The following table reports calculated volume per atom and density for 13 crystals that contain niobium. The calculations were made with PBEsol, and VASP 6.6.1 was used throughout. Unlike the other columns, the mean atomic mass requires no calculation, being fixed by the formula.

```
crystal           volume per atom (Å³)  mean atomic mass (u)  density (g/cm³)
NbNi (Pmma)                      13.77                 75.80              9.1
HfNbSi2O8 (I-4)                   9.46                 37.96              6.7
Hf3NbO8 (Pm-3m)                  10.44                 63.03             10.0
NbWSi2Ge2 (C2/m)                 14.64                 79.70              9.0
Zr2TaNb2N5 (R3m)                 10.98                 61.92              9.4
LiNbS3 (R-3c)                    19.10                 39.21              3.4
HfNb (C2/m)                      19.28                135.70             11.7
NbCo6W (P4/mmm)                  11.34                 78.79             11.5
TiNbSiGe (Pmm2)                  15.48                 60.37              6.5
TiNbAl2 (Pmmm)                   16.04                 48.68              5.0
LuNbO4 (P2_1)                    11.34                 55.31              8.1
HfNbVMoO8 (P2)                   12.61                 45.52              6.0
Nb2V2N5 (Cm)                     10.06                 39.75              6.6
```

The values of density lie between 3.4 g/cm³, found for LiNbS3, and 11.7 g/cm³, found for HfNb. A tendency is apparent: the density is mostly higher in those crystals where the mean atomic mass is higher.

The tendency does not hold for TiNbAl2 and HfNbSi2O8. With a mean atomic mass of 48.68 u, TiNbAl2 lies above HfNbSi2O8 at 37.96 u, yet the density of TiNbAl2 is lower, with 5.0 g/cm³ against 6.7 g/cm³. Despite having heavier atoms, TiNbAl2 has the lower density. Its volume per atom is 16.04 Å³, against 9.46 Å³ for HfNbSi2O8, and this accounts for the difference.